### Values of distance to the site's neighbours, density of states near the Fermi level and change in volume per atom for point defects in crystals that contain tin

Here you'll find 10 point defects in crystals that contain tin. For each, the distance to the site's neighbours, density of states near the Fermi level and change in volume per atom were calculated with LDA in CP2K.

```
crystal     crystal structure                                            defect  mean distance to neighbours (Å)  DOS within 0.4 eV of the Fermi level (states/eV per atom)  change in volume (%)
SnO                    P4/nmm  6.25% N, +1.2% biaxial strain in the (001) plane                           2.1678                                                       0.11                   0.2
Si2Ge3Sn                 P3m1                        Al-doped, cell of 24 atoms                           2.4331                                                       0.12                   0.7
Si4GeSn3                P-43m                                            25% Ga                           2.5417                                                       0.31                   1.4
Si3Ge3Sn2                 R3m                                          16.7% Ga                           2.5513                                                       0.12                  -0.1
Si2Ge3Sn5                 R3m                        Al-doped, cell of 30 atoms                           2.5819                                                       0.11                  -1.3
Ge4Sn                     R3m                        Sb-doped, cell of 30 atoms                           2.6130                                                       0.14                   0.8
GeSn                     Pmma                                          12.5% In                           2.6478                                                       0.17                  -0.2
Si3Ge2SnC2               Pmm2   12.5% Bi, +3% biaxial strain in the (001) plane                           2.6789                                                       0.23                   2.3
TiSn3Se8                 C2/m                                          6.25% Sb                           2.7456                                                       0.29                   5.1
Ti2HgSn                  Pmmm                                            25% Bi                           2.9788                                                       0.79                   1.8
```

The 7 crystals that contain germanium have a mean density of states near the Fermi level of 0.17 states/eV per atom, the others one of 0.40 states/eV per atom. In most cases, the crystals with a higher density of states near the Fermi level also show a larger change in volume per atom. GeSn with 12.5% In doesn't follow this tendency: its density of states near the Fermi level is higher than that of Al-doped Si2Ge3Sn (0.17 states/eV per atom against 0.12 states/eV per atom), yet its change in volume per atom is smaller (-0.2 % against 0.7 %). The same happens with Si4GeSn3 with 25% Ga and Si3Ge2SnC2 with 12.5% Bi: Si4GeSn3 with 25% Ga has the higher density of states near the Fermi level, 0.31 states/eV per atom versus 0.23 states/eV per atom, while its change in volume per atom is smaller, 1.4 % versus 2.3 %.